Crystals of space group Amm2 that contain oxygen compared by effective hole mass and band gap

Using Quantum ESPRESSO 7.5 and the PBEsol method, we computed the effective hole mass and band gap for 12 crystals of space group Amm2 that contain oxygen, and the table gathers them in one place.

```
crystal    hole mass (mₑ)  band gap (eV)
ScNbPb2O6             0.6           2.65
TaPb2BiO6             0.6           1.45
CaZn2CdO4             0.6           0.80
HfTiGe2O6             0.7           2.50
TaVP2O10              1.3           1.90
BaSrZr2O6             1.3           3.24
Sr2ZrTiO6             1.4           2.79
Li8GeSnO8             1.5           3.24
Ba2ScNbO6             1.6           1.39
Li4TaAlO6             2.0           3.16
TaVSb2O10             2.1           1.30
Mg2CrWO8              2.5           2.63
```

Among these crystals, no consistent link between the band gap and the effective hole mass stands out. Although ScNbPb2O6 and Mg2CrWO8 share almost the same band gap, 2.65 eV and 2.63 eV, the effective hole mass of ScNbPb2O6 is 0.6 mₑ and that of Mg2CrWO8 is 2.5 mₑ.